Calculated band gaps for crystals that contain magnesium

This table holds calculated band gaps for 6 crystals that contain magnesium. The method is SCAN, and the program is GPAW. Structure relaxation was done separately, with HSE06. The column with the mean atomic mass needs no calculation. The formula fixes it.

```
crystal      structure  band gap (eV)  mean atomic mass (u)
MgPb2S3          P-3m1            0.7                 89.15
Mg2InAgSe4       I-42m            1.6                 73.40
CaMgInAgSe4        I-4            1.7                 75.37
MgGeP2           I-42d            1.7                 39.72
Ba2MgS3          P-3m1            2.3                 65.86
Sr2MgS3          P-3m1            2.9                 49.29
```

The band gap ranges from 0.7 eV for MgPb2S3 up to 2.9 eV for Sr2MgS3. Crystals with a higher mean atomic mass mostly have a smaller band gap. Ba2MgS3 and MgGeP2 go against this. Ba2MgS3 has the higher mean atomic mass, 65.86 u to 39.72 u, while its band gap of 2.3 eV is larger than the 1.7 eV of MgGeP2.